The table holds calculated minimum direct gaps. It covers 6 crystals of two elements. The method is DSH, and the program is the unnamed code. The crystal structures were relaxed with r2SCAN before these calculations. Mean atomic masses were not calculated by the method. They are taken from the formula.

| crystal | structure | mean atomic mass (u) | minimum direct gap (eV) |
|---|---|---|---|
| PbTe | rock salt | 167.40 | 0.99 |
| WO3 | P4/ncc | 57.96 | 3.01 |
| ZnS | R3m | 48.72 | 4.06 |
| GeO2 | rutile | 34.88 | 5.13 |
| MgO | rock salt | 20.15 | 8.46 |
| Mg2C3 | Pnnm | 16.93 | 4.06 |

Where the mean atomic mass is higher, the minimum direct gap is usually smaller. Compare GeO2 with Mg2C3. The mean atomic mass of GeO2, 34.88 u, is higher than the 16.93 u of Mg2C3. The minimum direct gap of GeO2, 5.13 eV, is larger than the 4.06 eV of Mg2C3. This goes against the tendency.

The minimum direct gap ranges from 0.99 eV for PbTe to 8.46 eV for MgO. For the 3 crystals that contain oxygen, the minimum direct gap averages 5.53 eV. For all others it averages 3.04 eV.